**Crystals that contain yttrium: calculated maximum atomic spin moment and formation energy**

In a series of Quantum ESPRESSO 7.5 calculations with PBE, the maximum atomic spin moment and formation energy were determined for 15 crystals that contain yttrium, and the table summarizes the outcome. The mean atomic mass listed for each crystal follows from its formula alone and does not come from the calculations. Calculations of this kind do not show whether all of these crystals can actually be made, and some of them exist only on paper.

```
crystal                   mean atomic mass (u)  max. spin moment of an atom (μB)  formation energy (eV/atom)
YTiAl2O6 (P4/mmm)                        28.67                               1.0                      −2.697
Y2TiAlO6 (Fm-3m)                         34.87                               0.3                      −3.028
YFeO3 (cubic perovskite)                 38.55                               2.2                      −2.189
YV3O6 (R3)                               33.77                               1.5                      −2.530
YMnBi2 (I4/mmm)                         140.45                               3.8                      −0.285
LaYTi2O6 (P-3m1)                         41.95                               0.1                      −3.119
YTiO3 (P3m1)                             36.95                               0.7                      −3.009
YCr2BiO6 (R3)                            49.79                               2.5                      −2.019
YMn2O4 (C2/c)                            37.54                               3.8                      −2.196
YCoPb5 (P4/mmm)                         169.12                               1.1                       0.009
YScTi2O6 (P-3m1)                         32.56                               0.3                      −3.164
KYMn2O6 (P-6m2)                          33.39                               2.4                      −1.948
NaYMn2O6 (P-6m2)                         31.78                               2.4                      −1.959
RbYMn2O6 (P-6m2)                         38.02                               2.4                      −1.888
YFe2ReSi2 (Cmmm)                         73.83                               1.6                      −0.446
```

Splitting the table into the 5 crystals that contain titanium and the rest, we obtain mean maximum atomic spin moment values of 0.5 μB and 2.4 μB, respectively. Crystals with a larger maximum atomic spin moment tend to have a higher formation energy as well, although the trend is not strict. An exception to the trend appears when YMn2O4 is compared with YCoPb5. The maximum atomic spin moment of YMn2O4, 3.8 μB, is larger than that of YCoPb5, 1.1 μB, and still its formation energy is lower, −2.196 eV/atom against 0.009 eV/atom. The same kind of deviation also occurs for YCr2BiO6 relative to YFe2ReSi2, where a larger maximum atomic spin moment (2.5 μB versus 1.6 μB) is accompanied by a formation energy that is lower (−2.019 eV/atom versus −0.446 eV/atom).